We report the minimum optical phonon frequency, band gap and maximum zone-centre phonon frequency without LO shift of 11 crystals that contain silicon. All values were computed with rVV10 in the unnamed code.

```json
[
  {"crystal": "SiSbTe3 (R-3)", "min. optical phonon at Γ (cm⁻¹)": 35.1, "band gap (eV)": 0.263, "max. phonon at Γ, no LO shift (cm⁻¹)": 467},
  {"crystal": "SiHCl2 (P2_1/c)", "min. optical phonon at Γ (cm⁻¹)": 36.0, "band gap (eV)": 4.400, "max. phonon at Γ, no LO shift (cm⁻¹)": 2212},
  {"crystal": "Zn2SiGeSe6 (R3)", "min. optical phonon at Γ (cm⁻¹)": 59.9, "band gap (eV)": 0.000, "max. phonon at Γ, no LO shift (cm⁻¹)": 319},
  {"crystal": "SiGe (P3m1)", "min. optical phonon at Γ (cm⁻¹)": 64.2, "band gap (eV)": 0.485, "max. phonon at Γ, no LO shift (cm⁻¹)": 459},
  {"crystal": "ScSiSe3 (R-3)", "min. optical phonon at Γ (cm⁻¹)": 73.8, "band gap (eV)": 1.202, "max. phonon at Γ, no LO shift (cm⁻¹)": 538},
  {"crystal": "SiS2 (Ibam)", "min. optical phonon at Γ (cm⁻¹)": 82.0, "band gap (eV)": 2.446, "max. phonon at Γ, no LO shift (cm⁻¹)": 589},
  {"crystal": "SiSeS (P2/m)", "min. optical phonon at Γ (cm⁻¹)": 114.6, "band gap (eV)": 0.439, "max. phonon at Γ, no LO shift (cm⁻¹)": 489},
  {"crystal": "SiSe2 (CdI2 type)", "min. optical phonon at Γ (cm⁻¹)": 121.3, "band gap (eV)": 0.299, "max. phonon at Γ, no LO shift (cm⁻¹)": 436},
  {"crystal": "Cr2SiGeS6 (R3)", "min. optical phonon at Γ (cm⁻¹)": 125.2, "band gap (eV)": 0.631, "max. phonon at Γ, no LO shift (cm⁻¹)": 488},
  {"crystal": "Co3IrSi4 (R3)", "min. optical phonon at Γ (cm⁻¹)": 132.7, "band gap (eV)": 0.000, "max. phonon at Γ, no LO shift (cm⁻¹)": 414},
  {"crystal": "SiS2 (CdI2 type)", "min. optical phonon at Γ (cm⁻¹)": 221.8, "band gap (eV)": 1.309, "max. phonon at Γ, no LO shift (cm⁻¹)": 542}
]
```

In most cases, the crystals with a larger band gap also have a higher maximum zone-centre phonon frequency without LO shift. SiGe and SiSbTe3 form an exception. SiGe leads in band gap, with 0.485 eV against 0.263 eV. Its maximum zone-centre phonon frequency without LO shift is lower nonetheless, with 459 cm⁻¹ against 467 cm⁻¹.